Crystals that contain scandium: calculated transverse speed of sound and shear modulus

Listed below are the transverse speed of sound and shear modulus of 13 crystals that contain scandium. All values were calculated at the MACE-MPA-0 level, with MACE used throughout.

| crystal | structure | transverse speed of sound (km/s) | shear modulus (GPa) |
|---|---|---|---|
| ScRu2BiO6 | R3 | 2.241 | 37 |
| ScAlGa6In4N12 | Cm | 3.232 | 61 |
| Sc3Hf3FeTe2 | Amm2 | 2.082 | 37 |
| ScAlSi2O7 | C2 | 4.676 | 74 |
| Sc3Ga2InN6 | R3 | 3.161 | 48 |
| Sc5In2N7 | R-3m | 4.569 | 115 |
| La2YScO6 | P2_1/c | 3.383 | 67 |
| ScMnCo | Amm2 | 2.858 | 52 |
| ScAlO3 | C2/m | 4.847 | 81 |
| Sc3InC | Pm-3m | 4.222 | 83 |
| LaYSc2O6 | P-6m2 | 3.611 | 62 |
| Y2ScInO6 | R3 | 3.454 | 63 |
| LuYSc2O6 | R3 | 3.648 | 76 |

The highest transverse speed of sound in the table is found for ScAlO3 (4.847 km/s), and the lowest for Sc3Hf3FeTe2 (2.082 km/s). Crystals with a higher transverse speed of sound tend to have a higher shear modulus as well.

A departure from this tendency is seen for ScAlSi2O7 and Sc3InC. Although the transverse speed of sound of ScAlSi2O7 (4.676 km/s) is higher than that of Sc3InC (4.222 km/s), its shear modulus is lower, at 74 GPa against 83 GPa. A further exception is observed for ScAlO3 and Sc5In2N7: the transverse speed of sound of ScAlO3 is higher (4.847 km/s against 4.569 km/s), but its shear modulus is lower than that of Sc5In2N7 (81 GPa against 115 GPa). For the 3 entries that contain aluminium, the transverse speed of sound averages 4.252 km/s. The remaining entries average 3.323 km/s.